**Calculated band gaps of crystals that contain rubidium**

Below are band gaps of 12 crystals that contain rubidium, calculated with PW91 using FLEUR MaX-R8.1. The crystal structures were relaxed beforehand with PBE. Unlike the other columns, the mean atomic mass needs no calculation beyond the formula.

```
crystal	mean atomic mass (u)	band gap (eV)
Rb4Au7Sn2 (R-3m)	150.6	0.00
RbCd2AsTe (I-4m2)	102.6	0.00
RbCd2AsSe (I-4m2)	92.8	0.00
RbErO2 (R-3m)	71.2	0.00
RbAu (CsCl type)	141.2	0.45
RbNiCl3 (P6_3/mmc)	50.1	1.16
RbPb2IO6 (Fm-3m)	72.3	1.92
Rb2SnCl6 (Fm-3m)	55.8	2.51
CsRbH2 (R-3m)	55.1	2.54
RbZnF3 (cubic perovskite)	41.6	3.71
RbKZn2F6 (Fm-3m)	36.9	3.72
CsRbCl2 (P4/mmm)	72.3	4.90
```

Similar mean atomic masses (71.2 u for RbErO2, 72.3 u for CsRbCl2) do not bring similar band gaps here: 0.00 eV against 4.90 eV. Crystals with a higher mean atomic mass mostly have a smaller band gap. The trend does not hold for CsRbCl2 and RbNiCl3. Although the mean atomic mass of CsRbCl2 is higher (72.3 u versus 50.1 u), its band gap is larger (4.90 eV versus 1.16 eV). With PW91, calculated band gaps tend to fall below measured values.